Overview of electronic permittivity, volume per atom and minimum optical phonon frequency in crystals that contain titanium

This table collects 6 crystals that contain titanium. Their electronic permittivity, volume per atom and minimum optical phonon frequency were calculated with VASP at the PBEsol level.

```
crystal    structure  electronic relative permittivity  volume per atom (Å³)  min. optical phonon at Γ (cm⁻¹)
PbTiO3           R3m                               7.6                  12.3                               54
TiSnPb2O6       I4/m                               7.1                  12.7                              -73
TiGeO4       P-42_1m                               6.2                   9.9                               62
TiSnO3        P2_1/m                               6.2                  14.1                               49
ZrTi3O8         C222                               6.1                  12.1                               81
Na2TiCl6       Fm-3m                               3.9                  23.7                              -78
```

Among the crystals in the table, Na2TiCl6 has the largest volume per atom at 23.7 Å³, and TiGeO4 has the smallest at 9.9 Å³. Crystals with a larger volume per atom tend to have a lower minimum optical phonon frequency, though not in every case. An example that goes the other way: the volume per atom of TiSnO3 (14.1 Å³) is larger than that of TiSnPb2O6 (12.7 Å³), and still TiSnO3 has a higher minimum optical phonon frequency, 49 cm⁻¹ compared with -73 cm⁻¹. Negative values in this phonon table are how the workflow reports imaginary frequencies. If one appears, the structure is not stable in the form given here.